Calculated formation energy, density and volume per atom of crystals that contain lithium

Calculated values of formation energy, density and volume per atom follow for 12 crystals that contain lithium. Method: PBEsol+D3. Program: SIESTA. Mean atomic mass is taken from the formula rather than calculated.

| crystal | structure | formation energy (eV/atom) | density (g/cm³) | volume per atom (Å³) | mean atomic mass (u) |
|---|---|---|---|---|---|
| Li4NF | I4_1/a | −1.415 | 1.762 | 9.5 | 10.1 |
| LiHgAs | half-Heusler | −0.388 | 7.772 | 20.1 | 94.2 |
| LiZnAs | half-Heusler | −0.476 | 4.950 | 16.5 | 49.1 |
| BaLi2MgAsPO8 | P3 | −2.459 | 4.251 | 11.4 | 29.2 |
| LiIO3 | P6_3 | −1.043 | 4.923 | 12.3 | 36.4 |
| LiCdAs | half-Heusler | −0.485 | 5.436 | 19.8 | 64.8 |
| Li2Ag2I2O | I4/mmm | −0.991 | 5.822 | 20.4 | 71.3 |
| LiAsBr4 | C2/m | −1.173 | 4.434 | 25.1 | 66.9 |
| Na2Li2I2O | I4/mmm | −1.644 | 3.721 | 21.0 | 47.1 |
| K2Li2I2O | I4/mmm | −1.637 | 3.140 | 27.3 | 51.7 |
| KLiBi2O6 | R32 | −1.122 | 6.714 | 13.9 | 56.0 |
| Li6HS2I | C2 | −1.213 | 2.255 | 17.2 | 23.4 |

At the top of the range in formation energy stands LiHgAs, with −0.388 eV/atom. At the bottom stands BaLi2MgAsPO8, with −2.459 eV/atom. The density and the formation energy broadly rise together in this table. One exception: BaLi2MgAsPO8 has a higher density than Li4NF, 4.251 g/cm³ against 1.762 g/cm³, but a lower formation energy, −2.459 eV/atom against −1.415 eV/atom. Along LiZnAs −0.476 eV/atom, LiCdAs −0.485 eV/atom, LiHgAs −0.388 eV/atom only one element changes, moving down its group. The formation energy does not follow a single direction. Mean formation energy: −1.483 eV/atom for the 6 crystals that contain oxygen, −0.858 eV/atom for the rest.